The table lists the electron affinity, minimum direct gap, ionisation energy and mean nearest-neighbour distance of 12 films with (100) faces. All values were calculated with PBEsol in the unnamed plane-wave code.

| crystal | crystal structure | film | electron affinity (eV) | minimum direct gap (eV) | ionisation energy (eV) | mean nearest-neighbour distance (Å) |
|---|---|---|---|---|---|---|
| CdSO4(100) | Pmn2_1 | 9.8 Å | 4.71 | 3.33 | 7.65 | 1.609 |
| TiWO5(100) | Pmn2_1 | 5.7 Å | 5.40 | 2.27 | 7.05 | 1.781 |
| ZnCd2S3(100) | C2 | 18.0 Å | 4.46 | 1.54 | 6.00 | 2.381 |
| Mg2ZnCdSe4(100) | I-42m | 8.9 Å | 5.42 | 0.50 | 5.87 | 2.440 |
| InTlS2(100) | I4/mcm | 3.9 Å | 4.15 | 1.49 | 5.65 | 2.659 |
| Ca2SnO4(100) | Pbam | 8.6 Å | 3.87 | 1.83 | 5.63 | 2.123 |
| Zn3CdO4(100) | – | 11 Å, Cd at the surface | 4.93 | 0.66 | 5.59 | 1.945 |
| CdHg2Se2S(100) | Cmc2_1 | 12.8 Å | 4.83 | 0.76 | 5.59 | 2.558 |
| AlGa2N3(100) | Imm2 | 4.7 Å | 4.11 | 1.51 | 5.48 | 1.845 |
| Hf2N2O(100) | C2/m | 11.1 Å | 3.02 | 2.13 | 4.80 | 2.074 |
| Sr2MgB2O6(100) | C2/m | 11.8 Å | 1.03 | 3.46 | 4.49 | 1.657 |
| ThSbTe(100) | P4/nmm | 8.8 Å | 3.95 | 0.35 | 4.23 | 3.114 |

ThSbTe(100) has the largest mean nearest-neighbour distance in the table, at 3.114 Å. CdSO4(100) has the smallest, at 1.609 Å. In this table, the minimum direct gap tends to be smaller where the mean nearest-neighbour distance is larger. ZnCd2S3(100) and Zn3CdO4(100) do not fit the tendency. The mean nearest-neighbour distance is 2.381 Å for ZnCd2S3(100) and 1.945 Å for Zn3CdO4(100). The minimum direct gap is 1.54 eV for ZnCd2S3(100) and 0.66 eV for Zn3CdO4(100), so the minimum direct gap of ZnCd2S3(100) is larger.